Listed here are 16 point defects in crystals that contain zirconium together with their gap between filled and empty levels and maximum shift of a host atom. The values were computed with PBE+D3(BJ) in the unnamed code.

| crystal | crystal structure | defect | gap between filled and empty levels (eV) | max. shift of a host atom (Å) |
|---|---|---|---|---|
| ZrHf4Ti3S16 | P-3m1 | Hf interstitial, cell of 25 atoms | 0.000 | 2.6 |
| ZrTiSe2S2 | P3m1 | Zr vacancy, cell of 23 atoms | 0.174 | 1.0 |
| ZrHfSn4Se4S8 | Cm | S vacancy (site 8 of 8), cell of 35 atoms | 0.505 | 0.7 |
| ZrHfBr8 | P2 | Br vacancy (site 2 of 4), cell of 29 atoms | 0.593 | 0.7 |
| ZrSe2 | CdI2 type | Se vacancy, cell of 23 atoms | 0.000 | 0.4 |
| Zr2SeS3 | P3m1 | S vacancy (site 3 of 3), cell of 53 atoms | 0.000 | 0.3 |
| Zr2TiSnN4Cl4 | Fmm2 | Ti-on-Zr antisite, cell of 36 atoms | 1.309 | 0.2 |
| ZrPCl | P3m1 | Cl vacancy, +2.4% biaxial strain in the (0001) plane, cell of 26 atoms | 0.000 | 0.2 |
| ZrHf2S6 | C2/m | H interstitial, cell of 28 atoms | 0.000 | 0.1 |
| ZrHf2Se6 | R-3 | Zr interstitial, cell of 37 atoms | 0.000 | 0.1 |
| ZrTiS4 | P-3m1 | Zr-on-Ti antisite, cell of 24 atoms | 0.081 | 0.1 |
| Zr3Se4S2 | P-3m1 | Se-on-S antisite, cell of 36 atoms | 0.117 | 0.0 |
| Zr2Sn2Se5S3 | Cm | S-on-Se antisite (site 1 of 5), cell of 24 atoms | 0.396 | 0.0 |
| ZrSeS | P3m1 | S-on-Se antisite (site 1 of 3), cell of 36 atoms | 0.182 | 0.0 |
| ZrHf3Se3S5 | Cm | Se-on-S antisite (site 2 of 5), cell of 24 atoms | 0.332 | 0.0 |
| Zr3HfSe7S | P3m1 | Hf-on-Zr antisite (site 1 of 3), cell of 36 atoms | 0.159 | 0.0 |

The 3 crystals that contain tin have a mean gap between filled and empty levels of 0.737 eV. The others have a mean of 0.126 eV. The gap between filled and empty levels does not follow the maximum shift of a host atom in any evident way here.